Maximum atomic spin moment and gap between filled and empty levels calculated for point defects in crystals that contain oxygen

We calculated the maximum atomic spin moment and gap between filled and empty levels of 10 point defects in crystals that contain oxygen with PBE+D3, using CP2K 2026.2, and collect the results in the table below. All calculations were performed on structures that had previously been relaxed with r2SCAN.

| crystal | crystal structure | defect | max. spin moment of an atom (μB) | gap between filled and empty levels (eV) |
|---|---|---|---|---|
| ZnCdSiGeO6 | R3 | Ga-doped, cell of 40 atoms | 0.10 | 0.00 |
| KNO3 | R3m | Ba-doped, cell of 35 atoms | 0.12 | 0.00 |
| Al2O3 | R-3c | Al vacancy, cell of 39 atoms | 0.59 | 0.03 |
| Li3AsO4 | Pmn2_1 | N-doped, cell of 32 atoms | 0.92 | 0.86 |
| GeSn3O8 | Immm | N-doped, cell of 24 atoms | 0.86 | 1.00 |
| K2Al2Sb2O7 | P-3m1 | Sn-doped, cell of 26 atoms | 0.56 | 0.77 |
| SiO2 | P3_221 | Al-doped, cell of 27 atoms | 0.22 | 0.00 |
| AlHO2 | Pa-3 | N-doped, cell of 32 atoms | 0.84 | 1.36 |
| MgCdC2O6 | R-3 | Li-doped, cell of 40 atoms | 0.07 | 0.00 |
| BPO4 | I-4 | B vacancy, cell of 47 atoms | 0.62 | 0.86 |

In general, the gap between filled and empty levels increases with the maximum atomic spin moment, so that a larger maximum atomic spin moment mostly goes along with a larger gap between filled and empty levels. For N-doped Li3AsO4 and N-doped AlHO2 the trend is reversed: N-doped Li3AsO4 has the larger maximum atomic spin moment of the two (0.92 μB against 0.84 μB), while its gap between filled and empty levels is smaller (0.86 eV against 1.36 eV). Among the crystals considered, N-doped Li3AsO4 has the largest maximum atomic spin moment (0.92 μB), whereas Li-doped MgCdC2O6 has the smallest maximum atomic spin moment (0.07 μB).